Calculations with SevenNet-0 in SevenNet 0.13.0 have given us the outward shift of the neighbours, defect formation energy and maximum shift of a host atom of 11 germanium vacancies in crystals that contain germanium, which are set out in the table below.

| crystal | crystal structure | defect | mean outward shift of neighbours (Å) | defect formation energy (eV) | max. shift of a host atom (Å) |
|---|---|---|---|---|---|
| Si3Ge3N8 | Pm | Ge vacancy (site 3 of 3), cell of 27 atoms | 0.088 | 8.784 | 0.142 |
| ZrHfGe2O8 | I-4m2 | Ge vacancy (site 2 of 2), cell of 35 atoms | 0.102 | 10.604 | 0.172 |
| Si11Ge | P3m1 | Ge vacancy, cell of 47 atoms | -0.244 | 2.361 | 0.263 |
| Si7Ge3 | Imm2 | Ge vacancy (site 1 of 2), cell of 29 atoms | -0.282 | 2.421 | 0.298 |
| Ge | P6_3/mmc | Ge vacancy (site 2 of 2), −3% biaxial strain in the (0001) plane, cell of 31 atoms | -0.306 | 0.950 | 0.307 |
| SiGe3 | P3m1 | Ge vacancy (site 4 of 9), cell of 35 atoms | -0.307 | 1.355 | 0.316 |
| SiGe7 | Pmn2_1 | Ge vacancy (site 2 of 7), cell of 31 atoms | -0.250 | 1.892 | 0.360 |
| MgZnGe2O6 | R3 | Ge vacancy (site 1 of 2), cell of 39 atoms | 0.246 | 9.835 | 0.362 |
| GeSn | R-3m | Ge vacancy, cell of 27 atoms | -0.425 | 0.751 | 0.440 |
| Ge7Sn | Amm2 | Ge vacancy (site 3 of 5), cell of 31 atoms | -0.606 | 0.608 | 2.114 |
| Si5Ge3 | Cm | Ge vacancy (site 1 of 3), cell of 31 atoms | -0.637 | 1.864 | 2.230 |

Among these crystals, the Ge vacancy in Si5Ge3 has the largest maximum shift of a host atom, at 2.230 Å, while the Ge vacancy in Si3Ge3N8 has the smallest, at 0.142 Å. On the whole, crystals with a larger outward shift of the neighbours tend to have a smaller maximum shift of a host atom, although the trend is not without exceptions.

Against this trend, the Ge vacancy in MgZnGe2O6 combines a larger outward shift of the neighbours than the Ge vacancy in Si7Ge3 (0.246 Å versus -0.282 Å) with a maximum shift of a host atom that is larger (0.362 Å versus 0.298 Å). Likewise, the Ge vacancy in SiGe7 does not follow the pattern when set beside the Ge vacancy in Ge. Its outward shift of the neighbours is larger (-0.250 Å compared with -0.306 Å), while its maximum shift of a host atom is larger (0.360 Å compared with 0.307 Å).

The defects are neutral, and their energies refer to atoms exchanged with the pure elements.